I calculated the volume per atom, density of states near the Fermi level and basal-plane Drude plasma energy of 11 crystals of space group I4/mmm with r2SCAN in the unnamed code, and the table below lists the results. Mean atomic masses follow from the formulas alone.

```
crystal   volume per atom (Å³)  DOS within 0.2 eV of the Fermi level (states/eV per atom)  basal-plane Drude plasma energy (eV)  mean atomic mass (u)
Cu2Ir                   12.542                                                      0.830                                   7.8                106.44
BaNi2P2                 18.353                                                      0.678                                   5.6                 63.33
CaRh2P2                 15.558                                                      0.551                                   2.4                 61.57
YOs2Si2                 16.682                                                      0.537                                   4.4                105.11
HfAu2                   18.346                                                      0.473                                   3.3                190.81
LuNi2B2C                10.399                                                      0.473                                   4.9                 54.33
LaO2                    13.645                                                      0.397                                   1.2                 56.97
Ti3CN2                   9.683                                                      0.343                                   6.8                 30.60
HfAl3                   17.023                                                      0.296                                   5.1                 64.86
LaCu2Si2                17.031                                                      0.272                                   5.0                 64.43
Zr2HfC3                 12.879                                                      0.121                                   3.1                 66.16
```

The basal-plane Drude plasma energy runs from 1.2 eV for LaO2 up to 7.8 eV for Cu2Ir. Sorting by the basal-plane Drude plasma energy does not bring the density of states near the Fermi level into any recognisable order.